UPET calculations at the PET-OMat-S level gave the bulk modulus, formation energy and volume per atom of 11 crystals of space group P-6m2 shown in the table.

| crystal | bulk modulus (GPa) | formation energy (eV/atom) | volume per atom (Å³) |
|---|---|---|---|
| TaNb2VN4 | 318 | −1.137 | 10.49 |
| V2CN | 247 | −0.757 | 10.42 |
| ScTaMn4 | 168 | −0.220 | 13.44 |
| Hf6VSiC4 | 160 | −0.715 | 14.77 |
| ScInN2 | 147 | −0.808 | 14.41 |
| YAlN2 | 139 | −1.123 | 14.15 |
| Ti7Nb2 | 118 | 0.045 | 17.49 |
| Al6CuIr | 115 | −0.302 | 15.68 |
| RbAl6Au4 | 81 | −0.364 | 19.20 |
| ScZnSi | 75 | −0.507 | 16.95 |
| SrLiAs | 36 | −0.944 | 24.45 |

A larger volume per atom usually goes together with a lower bulk modulus in this table. The trend is broken by Hf6VSiC4 and YAlN2. With 14.77 Å³, Hf6VSiC4 has a larger volume per atom than YAlN2 with 14.15 Å³, but the bulk modulus of Hf6VSiC4 (160 GPa) is higher than that of YAlN2 (139 GPa). Averaged over the 3 crystals that contain vanadium, the bulk modulus is 242 GPa, compared with 110 GPa for the remaining crystals. TaNb2VN4 has the highest bulk modulus (318 GPa) and SrLiAs the lowest (36 GPa).